The table lists the Poisson's ratio and elastic constant C44 of 9 crystals of space group F-43m. All values were calculated with PET-OMat-S in UPET.

| crystal | Poisson's ratio | C44 (GPa) |
|---|---|---|
| ZrInFeCo | 0.25 | 88 |
| MnGa4FeO8 | 0.34 | 84 |
| MgTi4NiO8 | 0.34 | 76 |
| LiMgCdPd | 0.35 | 43 |
| GaFe4S8 | 0.25 | 42 |
| InMo4Se8 | 0.30 | 36 |
| KNdMgHg | 0.31 | 18 |
| LiInPtPb | 0.42 | 15 |
| CsRbAl2Cl6 | 0.32 | 8 |

Within this set, the elastic constant C44 does not follow the Poisson's ratio in any evident way.